Silicon-doped crystals and their calculated distance to the site's neighbours and change in volume per atom

The distance to the site's neighbours and change in volume per atom of 15 silicon-doped crystals are listed in the table below. All values were calculated at the PET-OMat-S level with UPET 0.3.1.

```
crystal	crystal structure	defect	mean distance to neighbours (Å)	change in volume (%)
Ag3AsO4	P-43n	Si-doped, cell of 32 atoms	1.6644	-2.362
Al6Sb4AsP	C222	Si-doped, cell of 24 atoms	2.4473	-1.945
AlGaIn2N4	I-4	Si-doped, cell of 32 atoms	1.8007	-1.523
Al3GaO6	Cm	Si-doped, cell of 40 atoms	1.6661	-1.017
BaAl4	I4/mmm	Si-doped, +1.5% biaxial strain in the (001) plane, cell of 25 atoms	2.6577	-0.974
TiPdGe	P-62m	Si-doped, cell of 27 atoms	2.6136	-0.496
AlGaAg2O4	P-3m1	Si-doped, cell of 32 atoms	1.8592	-0.449
In6SbAs4P	R3	Si-doped, cell of 24 atoms	2.5991	-0.423
Sc4GaPt3	R-3m	Si-doped, cell of 32 atoms	3.0543	-0.330
Zn2PBr	R3m	Si-doped, +1% biaxial strain in the (0001) plane, cell of 28 atoms	2.3780	-0.257
Bi2SeO2	I4/mmm	Si-doped, cell of 25 atoms	3.5682	0.353
AlGaAsP	Pm	Si-doped, cell of 48 atoms	2.3986	0.514
AlGa3P4	P-4m2	Si-doped, cell of 32 atoms	2.3779	0.759
Al3Ga3AsP5	Pmm2	Si-doped, cell of 24 atoms	2.4067	1.085
InB2N3	Cmc2_1	Si-doped, cell of 48 atoms	1.7657	1.953
```

The distance to the site's neighbours does not vary in any systematic way with the change in volume per atom for these crystals. The largest change in volume per atom in the table is found for Si-doped InB2N3 (1.953 %), and the smallest for Si-doped Ag3AsO4 (−2.362 %).